The following table collects effective hole mass, effective electron mass and mean nearest-neighbour distance for 9 crystals that contain boron. These are calculated values, obtained with PBEsol using VASP 6.6.1. We should keep in mind that the mean atomic mass is taken from the formula. It is not a calculated result.

| crystal | structure | hole mass (mₑ) | electron mass (mₑ) | mean nearest-neighbour distance (Å) | mean atomic mass (u) |
|---|---|---|---|---|---|
| InAg2BSe4 | I-4 | 0.61 | 0.074 | 2.276 | 82 |
| GaIn2BN4 | P3m1 | 0.26 | 0.098 | 1.847 | 46 |
| Sc3In2BN6 | P3m1 | 0.46 | 0.346 | 2.178 | 38 |
| Ga7BP8 | Pm | 0.28 | 0.259 | 2.228 | 47 |
| AlGa2BN4 | P3m1 | 0.61 | 0.287 | 1.779 | 29 |
| B2SbP | P-4m2 | 0.24 | 0.303 | 2.065 | 44 |
| B4AsN3 | P-43m | 0.38 | 0.305 | 1.687 | 20 |
| CuBO2 | P2_1/c | 2.51 | 1.204 | 1.489 | 27 |
| Sc2AlBN4 | Pm | 0.64 | 1.182 | 1.802 | 23 |

There is a tendency in the table for the mean atomic mass to be higher where the mean nearest-neighbour distance is larger. Sc3In2BN6 and GaIn2BN4 are one example that goes against this tendency. Sc3In2BN6 has the larger mean nearest-neighbour distance (2.178 Å against 1.847 Å), but its mean atomic mass is lower: 38 u against 46 u. The mean nearest-neighbour distance ranges from 1.489 Å for CuBO2 to 2.276 Å for InAg2BSe4.